## Crystals of three elements: calculated minimum direct gap and minimum optical phonon frequency

For 11 crystals of three elements, we calculated the minimum direct gap and minimum optical phonon frequency with r2SCAN, using the unnamed code, and the results are collected in the table below.

| crystal | minimum direct gap (eV) | min. optical phonon at Γ (cm⁻¹) |
|---|---|---|
| ZnSnSb2 (I-42d) | 0.177 | 49.1 |
| ZnCdO2 (P-4m2) | 0.370 | 96.9 |
| Zn3CdSe4 (P3m1) | 1.414 | 33.8 |
| Zn3SnO4 (C2/m) | 1.492 | -136.9 |
| MgZn3O4 (C2/m) | 2.379 | 136.1 |
| Al3InN4 (Amm2) | 2.424 | 136.6 |
| BiVO4 (I4_1/amd) | 2.868 | 64.9 |
| VTlO3 (Pbcm) | 3.155 | 25.1 |
| NaGaS2 (I-42d) | 3.280 | 92.3 |
| SiC2N4 (Pn-3m) | 4.834 | -66.0 |
| LuHO2 (Pmn2_1) | 4.973 | 86.0 |

Of all the entries, Al3InN4 reaches the highest minimum optical phonon frequency, 136.6 cm⁻¹, whereas Zn3SnO4 shows the lowest, -136.9 cm⁻¹. The data give no clear sign that the minimum optical phonon frequency depends on the minimum direct gap in this set.

A negative entry among the phonon frequencies listed here denotes an imaginary frequency, and its presence shows that the crystal is not stable in the given structure.